### Distance to the site's neighbours, change in volume per atom and density of states near the Fermi level for a set of point defects in crystals that contain niobium

Table contents: distance to the site's neighbours, change in volume per atom and density of states near the Fermi level of 12 point defects in crystals that contain niobium, from r2SCAN calculations performed with VASP 6.6.1.

| crystal | crystal structure | defect | mean distance to neighbours (Å) | change in volume (%) | DOS within 0.4 eV of the Fermi level (states/eV per atom) |
|---|---|---|---|---|---|
| Nb2VN3 | P-6m2 | 8.33% Ta | 2.200 | -0.003 | 0.2 |
| TaNbSi4 | P2 | 8.33% Al | 2.861 | 1.016 | 0.3 |
| TaNbC | P3m1 | Hf-doped, cell of 27 atoms | 2.254 | 0.663 | 0.3 |
| NbMo | CsCl type | 25% Hf | 2.803 | 1.632 | 1.0 |
| Hf2NbVC4 | Pmmm | 12.5% N | 2.278 | -0.479 | 0.3 |
| TaNb2Al12Mo | Pmmm | 4.17% Ge | 2.826 | -0.031 | 0.3 |
| NbN | WC type | 12.5% Zn | 2.275 | -0.544 | 0.4 |
| Ta3Nb2C5 | C2/m | 11.1% Hf | 2.263 | 0.630 | 0.3 |
| Ti3NbN4 | Cmmm | 25% C | 2.127 | 1.571 | 0.4 |
| Nb2Co3Ru3 | P-4m2 | 16.7% Au | 2.696 | 1.419 | 0.9 |
| TaNb2N3 | Pmn2_1 | 8.33% S | 2.343 | 3.564 | 0.1 |
| Ti3NbC4 | R-3m | 25% P | 2.566 | 11.947 | 0.3 |

The distance to the site's neighbours of TaNbSi4 with 8.33% Al, 2.861 Å, is the maximum of the set. The minimum, 2.127 Å, belongs to Ti3NbN4 with 25% C. The data give no consistent trend linking change in volume per atom to distance to the site's neighbours. Averaged over the 4 crystals that contain nitrogen, the distance to the site's neighbours is 2.236 Å. The other crystals average 2.568 Å.